**Table of band gap, mean nearest-neighbour distance and formation energy for crystals that contain gallium**

Calculations with WC in SIESTA 5.4.2 gave the band gap, mean nearest-neighbour distance and formation energy of 15 crystals that contain gallium. The table shows the results.

| crystal | structure | band gap (eV) | mean nearest-neighbour distance (Å) | formation energy (eV/atom) |
|---|---|---|---|---|
| ScGaIn2O6 | R3 | 2.168 | 2.055 | -2.18 |
| Cs3GaCl6 | Fm-3m | 3.663 | 2.752 | -1.95 |
| GaAlN2 | Cm | 3.032 | 1.910 | -1.20 |
| GaCuS2 | Ama2 | 0.000 | 2.259 | -0.62 |
| GaCd2CuS4 | Cm | 0.176 | 2.353 | -0.56 |
| Ga6AsP5 | C222 | 1.455 | 2.380 | -0.38 |
| AlGa2InAs2N2 | Pm | 0.000 | 2.107 | -0.35 |
| GaIn3Te2Se2 | F222 | 0.000 | 2.890 | -0.32 |
| Ga3In2As5 | Imm2 | 0.000 | 2.505 | -0.27 |
| GaIn3P4 | R3m | 0.471 | 2.488 | -0.22 |
| GaInSbAs | Pmm2 | 0.000 | 2.600 | -0.15 |
| Ga3InSb4 | R3m | 0.000 | 2.683 | -0.10 |
| GaInSb2 | R3m | 0.000 | 2.708 | -0.08 |
| Al3Ga | Cmmm | 0.000 | 2.834 | 0.01 |
| GaIn3Bi4 | P-43m | 0.000 | 2.836 | 0.06 |

The mean nearest-neighbour distance ranges from 1.910 Å for GaAlN2 to 2.890 Å for GaIn3Te2Se2. The formation energy tends to follow the mean nearest-neighbour distance. When the mean nearest-neighbour distance is larger, the formation energy is mostly higher. Cs3GaCl6 and AlGa2InAs2N2 break the pattern. The mean nearest-neighbour distance is 2.752 Å for Cs3GaCl6 and 2.107 Å for AlGa2InAs2N2. The formation energy is -1.95 eV/atom for Cs3GaCl6 and -0.35 eV/atom for AlGa2InAs2N2, so that of Cs3GaCl6 is lower.